The table lists the volume per atom, longitudinal speed of sound, bulk modulus and density of 13 crystals of space group P4/mmm, calculated with PET-OMAD-S in UPET 0.3.1.

| crystal | volume per atom (Å³) | longitudinal speed of sound (km/s) | bulk modulus (GPa) | density (g/cm³) |
|---|---|---|---|---|
| Co2RuSi3 | 11.06 | 6.9 | 237.5 | 7.59 |
| Co2IrSi3 | 11.31 | 5.7 | 242.4 | 9.65 |
| CuPt | 13.23 | 4.2 | 198.2 | 16.22 |
| PdRh | 13.99 | 5.6 | 246.2 | 12.43 |
| MgZn2Cu | 14.44 | 4.4 | 78.9 | 6.29 |
| MgPd | 15.53 | 4.6 | 98.7 | 6.99 |
| GaInSe2 | 22.47 | 3.7 | 59.7 | 6.33 |
| Mg4SiSn | 23.22 | 5.4 | 46.3 | 2.91 |
| LaScAs2 | 24.93 | 4.3 | 63.9 | 5.56 |
| Sr2CaBiN | 26.04 | 4.2 | 47.1 | 5.59 |
| Sn2Pb2TeSe3 | 28.84 | 3.3 | 50.5 | 7.32 |
| Na2IBr | 29.70 | 3.0 | 17.9 | 3.53 |
| RbKBr2 | 37.81 | 2.8 | 14.3 | 3.12 |

The volume per atom broadly decreases as the longitudinal speed of sound increases across the table. One departure from this trend concerns Mg4SiSn and CuPt. Although the longitudinal speed of sound of Mg4SiSn is higher (5.4 km/s versus 4.2 km/s), its volume per atom is larger (23.22 Å³ versus 13.23 Å³).